**Table of volume per atom, band gap, effective electron mass and effective hole mass for crystals of three elements**

This table reports calculated volume per atom, band gap, effective electron mass and effective hole mass for 6 crystals of three elements. The calculations were made with optB86b-vdW in VASP.

| crystal | volume per atom (Å³) | band gap (eV) | electron mass (mₑ) | hole mass (mₑ) |
|---|---|---|---|---|
| AlIn2N3 (I-4m2) | 13.8 | 0.47 | 0.08 | 0.184 |
| ScAlN2 (P4/mmm) | 10.1 | 0.70 | 0.23 | 0.288 |
| Al2TeSe (R3m) | 28.1 | 0.90 | 0.36 | 0.348 |
| ZnSnSe2 (R3m) | 27.5 | 0.56 | 0.35 | 0.380 |
| ScInN2 (R-3m) | 12.1 | 1.87 | 0.71 | 0.418 |
| AlGa2N3 (I-4m2) | 11.2 | 2.38 | 0.21 | 0.465 |

Of the crystals in the table, AlGa2N3 has the largest band gap (2.38 eV) and AlIn2N3 the smallest (0.47 eV). Where one crystal has a larger effective hole mass than another, its band gap is in most cases larger too. Compared with ScAlN2, ZnSnSe2 has a larger effective hole mass, 0.380 mₑ against 0.288 mₑ. Its band gap, however, is smaller: 0.56 eV for ZnSnSe2 and 0.70 eV for ScAlN2.